Calculated transverse speed of sound, density, shear modulus and elastic constant C33 for crystals that contain hafnium

Using the unnamed code with PBEsol, the transverse speed of sound, density, shear modulus and elastic constant C33 of 11 crystals that contain hafnium were calculated, and they are listed in the following table.

```
crystal     structure  transverse speed of sound (km/s)  density (g/cm³)  shear modulus (GPa)  C33 (GPa)
HfNb2C3         P-3m1                               4.7             9.73                  211     534.62
HfVWC3           P3m1                               4.0            12.02                  196     510.46
Hf2TaC3        I4/mmm                               4.0            13.53                  218     633.83
HfTaC2         P4/nmm                               4.0            13.81                  220     676.31
HfWMoC3          P3m1                               3.6            12.70                  167     502.28
Hf2AlN       P6_3/mmc                               3.3            10.72                  115     273.79
Hf2AsP       P6_3/mmc                               2.9            10.52                   86     253.05
ZrHfSn          P-62m                               2.4             9.79                   56     148.89
Hf2AlPt2Sb      I-42d                               2.4            12.28                   68     224.90
Hf2TaWN2         P4mm                               2.1            14.83                   65     151.46
Cs4ZrHfI12       R-3m                               1.1             5.03                    6      21.35
```

Ranked by elastic constant C33, the crystals appear in exactly the same sequence as when ranked by shear modulus. Taking the 5 crystals that contain carbon separately, their mean shear modulus is 202 GPa, compared with 66 GPa for the remaining crystals.